Crystals of four elements: effective electron mass and minimum direct gap

The table lists the effective electron mass and minimum direct gap of 12 crystals of four elements. All values were calculated with GLLB-SC in GPAW. The crystal structures were relaxed with PBE before these calculations.

\begin{tabular}{lrrr}
\hline
crystal & structure & electron mass (mₑ) & minimum direct gap (eV) \\
\hline
CaCdHg6S8 & P-42m & 0.100 & 0.947 \\
ZnCdPb6Se8 & P2/m & 0.166 & 1.106 \\
Cs2GePbI6 & P4/mmm & 0.208 & 1.574 \\
SiGeSnN4 & Pm & 0.287 & 2.906 \\
Si2Ge3SnN8 & Pm & 0.297 & 3.607 \\
HfSiGeN4 & Pm & 0.381 & 3.714 \\
AlCo4CuSe8 & F-43m & 0.408 & 0.844 \\
ScPb2SbO6 & Imm2 & 0.435 & 4.989 \\
SiGeN2O & Cc & 0.440 & 5.957 \\
YScAl2O6 & P-3m1 & 0.469 & 7.291 \\
YBe2N2Cl & P-6m2 & 1.148 & 3.244 \\
LiNb2AgO6 & R3 & 2.037 & 4.820 \\
\hline
\end{tabular}

Sorting by minimum direct gap roughly sorts by effective electron mass too. Crystals with a larger minimum direct gap mostly have a larger effective electron mass. Compare Cs2GePbI6 and AlCo4CuSe8. Cs2GePbI6 has the larger minimum direct gap, 1.574 eV against 0.844 eV. But its effective electron mass is smaller, 0.208 mₑ against 0.408 mₑ.

This also happens for ScPb2SbO6 and YBe2N2Cl. ScPb2SbO6 has a larger minimum direct gap than YBe2N2Cl (4.989 eV vs. 3.244 eV). Its effective electron mass is still smaller than that of YBe2N2Cl (0.435 mₑ vs. 1.148 mₑ). Mean minimum direct gap: 5.764 eV for the 4 crystals that contain oxygen, 2.243 eV for the others. The minimum direct gap is largest for YScAl2O6 and smallest for AlCo4CuSe8. The values are 7.291 eV and 0.844 eV.

Whether a crystal can be made is not shown by these calculations. Some entries are known only in theory.